## Computed densities of selected crystals of space group Cmcm

Using VASP at the LDA level, we calculated the densities of 7 crystals of space group Cmcm. The values are listed below. The mean atomic mass is determined by the formula and does not depend on the calculations.

| crystal | mean atomic mass (u) | density (g/cm³) |
|---|---|---|
| VSi2 | 36 | 4.721 |
| CaSn2O5 | 45 | 5.311 |
| MoSi2 | 51 | 6.311 |
| ReBiO4 | 77 | 9.731 |
| Ag2S | 83 | 7.509 |
| Ni2Pt | 104 | 14.706 |
| Ce | 140 | 10.213 |

If the crystals are compared in pairs, the one with the higher density usually also has the higher mean atomic mass. ReBiO4 and Ag2S go against this tendency. The density is higher for ReBiO4 (9.731 g/cm³) than for Ag2S (7.509 g/cm³), whereas the mean atomic mass of ReBiO4, 77 u, is lower than that of Ag2S, 83 u. Ag2S is less dense than ReBiO4 even though its atoms are heavier. The reason is its larger volume per atom, 18.265 Å³ against 13.060 Å³, since density is simply mean atomic mass divided by volume per atom.

As is usual for LDA, the volumes are likely to be a little too small and the densities correspondingly a little too large.